A comparison of mean nearest-neighbour distance, formation energy and density among crystals that contain cobalt

Here we give the mean nearest-neighbour distance, formation energy and density for 7 crystals that contain cobalt. These are calculated values, obtained with PBEsol in VASP 6.6.1. Unlike the other columns, the mean atomic mass comes from the formula alone, not from the calculations.

```
crystal	structure	mean nearest-neighbour distance (Å)	formation energy (eV/atom)	mean atomic mass (u)	density (g/cm³)
Co4NiRh	P3m1	2.448	0.0688	66.2	9.9
Al6CoPtRh4	P4/mmm	2.555	-0.9789	69.0	8.8
CoNi2Ru	F-43m	2.455	0.2550	69.3	10.1
FeCoNi	Imm2	2.442	0.0163	57.8	9.0
Co6NiPdSi8	R3	2.311	-0.6520	46.5	7.0
Co2NiPbO4	P2/m	1.935	-0.9017	56.0	8.6
Co3Ni5Si2Ge2	P3m1	2.318	-0.4095	56.0	8.5
```

The mean nearest-neighbour distance ranges from 1.935 Å for Co2NiPbO4 to 2.555 Å for Al6CoPtRh4. In this set, a larger mean nearest-neighbour distance generally comes with a higher mean atomic mass, although the relation is not strict.

The trend has exceptions. Al6CoPtRh4 has a larger mean nearest-neighbour distance than CoNi2Ru (2.555 Å against 2.455 Å), yet its mean atomic mass, 69.0 u, is lower than that of CoNi2Ru, 69.3 u. Although the mean nearest-neighbour distance of Co6NiPdSi8 (2.311 Å) is close to that of Co3Ni5Si2Ge2 (2.318 Å), their mean atomic mass differs clearly, at 46.5 u and 56.0 u.